The minimum direct gap and effective electron mass given here for 10 crystals that contain gold were calculated, with HSE06 as the method and VASP as the code.

```
crystal       structure  minimum direct gap (eV)  electron mass (mₑ)
Sr2AgAuO4          C2/m                     3.06               1.016
LaAuO2             Pnnm                     3.38               0.377
ScAuO2             R-3m                     3.00               0.375
Ga2Au2TeS3           C2                     1.62               0.167
AlAuSeS      I2_12_12_1                     1.65               0.167
Au2HgSiTe3S          Cm                     0.84               0.153
GaCd2AuS4         I-42m                     1.45               0.148
CdAgAuSiSe4         I-4                     0.99               0.109
AlCd2AuTe4        I-42m                     1.27               0.093
AlAuTe2           I-42d                     1.14               0.088
```

The effective electron mass and the minimum direct gap broadly follow each other in this table: where one is larger, the other is mostly larger. An example that does not fit is Au2HgSiTe3S, whose effective electron mass (0.153 mₑ) is larger than that of AlCd2AuTe4 (0.093 mₑ), although its minimum direct gap (0.84 eV) is smaller than that of AlCd2AuTe4 (1.27 eV).